## Table of volume per atom and effective electron mass for crystals that contain indium

Calculations with LDA in CP2K 2026.2 gave volume per atom and effective electron mass for 15 crystals that contain indium. The table collects the results. Unlike the other columns, the mean atomic mass follows directly from the formula.

| crystal | structure | mean atomic mass (u) | volume per atom (Å³) | electron mass (mₑ) |
|---|---|---|---|---|
| InBO3 | R-3c | 34.73 | 10.3 | 0.46 |
| YSc2InN4 | C2/m | 43.71 | 12.0 | 0.43 |
| InPO4 | Pnma | 34.96 | 12.1 | 0.41 |
| Al3InO6 | R3 | 29.18 | 9.2 | 0.38 |
| In4Si3O12 | I-43d | 38.71 | 11.9 | 0.29 |
| NaInO2 | R-3m | 42.45 | 12.0 | 0.28 |
| Sc4InN5 | Immm | 36.47 | 11.2 | 0.28 |
| ScAl6Ga4InN12 | P1 | 32.03 | 11.2 | 0.28 |
| AlGa2InO6 | Cm | 37.72 | 10.7 | 0.24 |
| YInN2 | P-4m2 | 57.94 | 16.3 | 0.22 |
| In2TeS | Pmn2_1 | 97.32 | 26.8 | 0.16 |
| ScGaIn2N4 | Cm | 50.04 | 13.8 | 0.15 |
| GaInS2 | R3m | 62.17 | 22.6 | 0.14 |
| AlGa2In2P5 | I-4m2 | 55.09 | 21.8 | 0.11 |
| Al2InAs3 | Imm2 | 65.59 | 23.9 | 0.08 |

At 0.46 mₑ, InBO3 has the largest effective electron mass in the table. At the other end stands Al2InAs3, with 0.08 mₑ. Where the mean atomic mass is higher, the effective electron mass is usually smaller. The tendency fails for YSc2InN4 and ScAl6Ga4InN12. The mean atomic mass is 43.71 u for YSc2InN4 and 32.03 u for ScAl6Ga4InN12. The effective electron mass is 0.43 mₑ for YSc2InN4 and 0.28 mₑ for ScAl6Ga4InN12, so that of YSc2InN4 is larger. The comparison of In2TeS with AlGa2In2P5 gives one more exception. The mean atomic mass is 97.32 u for In2TeS and 55.09 u for AlGa2In2P5, so In2TeS has the higher value. The effective electron mass is 0.16 mₑ for In2TeS and 0.11 mₑ for AlGa2In2P5, which makes it larger for In2TeS.